The densities of 13 crystals of two elements were calculated with PBE+D3(BJ), using the unnamed code, and are collected in the table. The column for mean atomic mass is derived from the formula and does not depend on the calculations.

| crystal | structure | density (g/cm³) | mean atomic mass (u) |
|---|---|---|---|
| HgS | zinc blende | 7.47 | 116.3 |
| Ga2O3 | P-3m1 | 5.81 | 37.5 |
| SO | R3m | 2.80 | 24.0 |
| NiSi2 | fluorite | 4.89 | 38.3 |
| PtAs2 | Pa-3 | 10.65 | 115.0 |
| CoO | wurtzite | 5.56 | 37.5 |
| CaF4 | Im-3m | 2.50 | 23.2 |
| FeCo | CsCl type | 8.50 | 57.4 |
| BeSe | zinc blende | 4.38 | 44.0 |
| MoSe2 | P1 | 7.12 | 84.6 |
| CrCl2 | CdCl2 type | 3.21 | 41.0 |
| CdS | wurtzite | 4.78 | 72.2 |
| SnS2 | 2H-MoS2 type | 4.58 | 60.9 |

For the majority of entries, a higher density is accompanied by a higher mean atomic mass. Ga2O3 and SnS2 run counter to this trend. The density is 5.81 g/cm³ for Ga2O3 and 4.58 g/cm³ for SnS2, whereas the mean atomic mass is 37.5 u and 60.9 u, so that the mean atomic mass of Ga2O3 is lower despite its higher density. Density equals the mean atomic mass divided by the volume per atom. For SnS2 the heavier atoms are more than offset by the larger volume per atom, 22.1 Å³ against 10.7 Å³ for Ga2O3, so SnS2 is the less dense of the two. PtAs2 has the highest density in the table (10.65 g/cm³), and CaF4 the lowest density (2.50 g/cm³).